The elastic constant C11, volume per atom and maximum zone-centre phonon frequency without LO shift shown here were calculated for 8 crystals of space group R3m with UPET 0.3.1 at the PET-OMat-S level.

| crystal | C11 (GPa) | volume per atom (Å³) | max. phonon at Γ, no LO shift (cm⁻¹) |
|---|---|---|---|
| Zr2Nb3C2N3 | 429.8 | 11.694 | 641.6 |
| TiMoN | 344.3 | 12.376 | 563.1 |
| Fe2CoNi | 221.2 | 11.285 | 294.8 |
| ZnIrP2 | 125.0 | 19.257 | 369.9 |
| GaAg3Au3Sb | 92.3 | 18.988 | 133.8 |
| Si3Sn5 | 87.0 | 30.072 | 326.2 |
| In5B2As3P4 | 65.6 | 23.427 | 601.5 |
| Li2IBr | 24.6 | 29.395 | 332.2 |

For most crystals, the larger the volume per atom, the lower the elastic constant C11. The trend does not always hold. Zr2Nb3C2N3 has a larger volume per atom than Fe2CoNi (11.694 Å³ against 11.285 Å³), yet its elastic constant C11 is higher: 429.8 GPa compared with 221.2 GPa.